For 19 crystals of four elements, we collect here the minimum direct gap and volume per atom as calculated with r2SCAN using VASP.

| crystal | structure | minimum direct gap (eV) | volume per atom (Å³) |
|---|---|---|---|
| ScAlBN3 | P-3m1 | 1.4 | 10.3 |
| YAl3B2N6 | Cm | 1.3 | 10.7 |
| Y2ScAlO6 | P-6m2 | 3.6 | 12.7 |
| Ba2ScNbO6 | Fm-3m | 3.2 | 14.0 |
| MgZnCd2O4 | R3m | 0.7 | 14.0 |
| ZrSnPb2O6 | Cm | 3.1 | 14.2 |
| CsLaNb2O7 | P4/mmm | 2.3 | 15.7 |
| NaLiSO | P3m1 | 0.4 | 16.4 |
| K3NaSe2O6 | P-3 | 5.1 | 17.1 |
| Hg2Ge2N3Cl3 | R3 | 0.6 | 17.3 |
| NaMgAlS3 | C2/c | 2.9 | 21.0 |
| ZnBeTeS | R3m | 1.4 | 21.4 |
| Al2GaAs2P | Imm2 | 2.1 | 22.0 |
| KInP2S7 | C2 | 2.5 | 25.6 |
| MgZn3Te2Se2 | Pm | 1.6 | 26.6 |
| Mg3Zn2CdTe6 | Pm | 1.8 | 32.2 |
| MgCd6Te6Se | Cm | 1.3 | 34.1 |
| ScAlCdTe4 | I-4 | 1.9 | 35.0 |
| CsGeIBr2 | P4/mmm | 0.6 | 36.7 |

Among these crystals, CsGeIBr2 has the largest volume per atom at 36.7 Å³, while ScAlBN3 has the smallest at 10.3 Å³. Within this table, the volume per atom and the minimum direct gap show no clear relation to each other. Of the crystals in the table, 5 contain tellurium. Their mean volume per atom is 29.9 Å³, against 17.7 Å³ for the others. Although K3NaSe2O6 and Hg2Ge2N3Cl3 are almost identical in volume per atom (17.1 Å³ versus 17.3 Å³), they differ noticeably in minimum direct gap (5.1 eV versus 0.6 eV).